### Computed outward shift of the neighbours and maximum shift of a host atom of selected point defects in crystals that contain cadmium

This brief collects calculated values of outward shift of the neighbours and maximum shift of a host atom for 11 point defects in crystals that contain cadmium. All calculations were done with PBE in VASP.

```
crystal	crystal structure	defect	mean outward shift of neighbours (Å)	max. shift of a host atom (Å)
CdSnO3	R-3	O vacancy, cell of 29 atoms	-0.103	0.265
CdSn2Te3	P-3m1	Sn-on-Cd antisite, cell of 24 atoms	0.063	0.067
ZnCdTe2	P-4m2	Te-on-Cd antisite, cell of 32 atoms	0.166	0.302
HgCdSe2	P3m1	Hg-on-Cd antisite, cell of 36 atoms	0.020	0.022
Cd5Se2S3	R3m	Cd vacancy (site 5 of 5), cell of 29 atoms	-0.050	0.209
ZnCdGe2O6	R3	Cd-on-Zn antisite, cell of 40 atoms	0.115	0.117
BaCd2P2	P-3m1	Cd-on-P antisite, cell of 30 atoms	0.111	0.130
MgZn4CdO6	P3m1	Zn vacancy (site 3 of 4), cell of 35 atoms	0.335	0.378
Li2Cd4AgAu	R3m	Cd vacancy (next to 1 Ag, 1 Au and 6 Li), cell of 31 atoms	-0.192	0.278
BaSrCd4As4	P-3m1	Cd-on-As antisite (4-fold site), cell of 30 atoms	0.091	0.160
AlInCdO4	R3m	Al vacancy, cell of 27 atoms	0.211	0.253
```

No clear trend links the outward shift of the neighbours to the maximum shift of a host atom in the data shown.